# Formation energy and volume per atom of crystals that contain barium

For 7 crystals that contain barium the formation energy and volume per atom were computed with r2SCAN, using the unnamed plane-wave code, and the results are listed below.

| crystal | structure | formation energy (eV/atom) | volume per atom (Å³) |
|---|---|---|---|
| BaSrZrTiO6 | P4_2/mmc | −3.501 | 13.4 |
| BaSrTi2O6 | P4/mmm | −3.426 | 12.3 |
| Ba2AlGa3O8 | P3 | −2.649 | 15.7 |
| BaSrZrPdO6 | F-43m | −2.615 | 13.4 |
| Ba2HfTiSe6 | Fm-3m | −1.754 | 27.1 |
| Ba6Pd5O15 | R32 | −1.735 | 15.3 |
| Ba3BiP | P-6m2 | −0.975 | 49.7 |

On the whole, the formation energy rises along with the volume per atom: where the volume per atom is larger, the formation energy is usually higher too. BaSrZrTiO6 and BaSrTi2O6 are a case where the trend breaks. Although BaSrZrTiO6 has the larger volume per atom, at 13.4 Å³ versus 12.3 Å³, its formation energy is lower, at −3.501 eV/atom versus −3.426 eV/atom. Looking at the formation energy, the range runs from −3.501 eV/atom for BaSrZrTiO6 up to −0.975 eV/atom for Ba3BiP. The 3 crystals that contain strontium have a mean formation energy of −3.181 eV/atom, while the rest average −1.778 eV/atom.